For 11 crystals that contain cobalt, the maximum atomic spin moments were calculated with LDA, using CP2K. The values are collected below. The crystal structures were relaxed beforehand with PBE, a different method from the one used for these values. Mean atomic masses are given for comparison. They follow from the formula and are not an output of the calculations.

| crystal | structure | mean atomic mass (u) | max. spin moment of an atom (μB) |
|---|---|---|---|
| CrCoO3 | R32 | 31.8 | 0.00 |
| CoNiB2 | P4/mmm | 34.8 | 0.50 |
| AlCo | R-3m | 43.0 | 0.82 |
| Ti2CoSi | F-43m | 45.7 | 1.74 |
| VCo2NiSi2 | Pmc2_1 | 47.3 | 0.96 |
| Al2FeCo3 | P-3m1 | 47.8 | 2.85 |
| AlCoCu | P3m1 | 49.8 | 1.20 |
| FeCo | R-3m | 57.4 | 2.59 |
| FeCo3 | P-6m2 | 58.2 | 2.52 |
| FeCo3 | Cu3Au type | 58.2 | 2.71 |
| Mn3Co3Sb2As | P-62m | 73.3 | 3.43 |

The mean atomic mass and the maximum atomic spin moment tend to go together. A higher mean atomic mass usually comes with a larger maximum atomic spin moment. FeCo3 (P-6m2) and Al2FeCo3 go the other way. Although the mean atomic mass of FeCo3 (P-6m2) is higher (58.2 u versus 47.8 u), its maximum atomic spin moment of 2.52 μB is smaller than the 2.85 μB found for Al2FeCo3. Of the crystals in the table, Mn3Co3Sb2As has the largest maximum atomic spin moment, 3.43 μB, and CrCoO3 the smallest, 0.00 μB.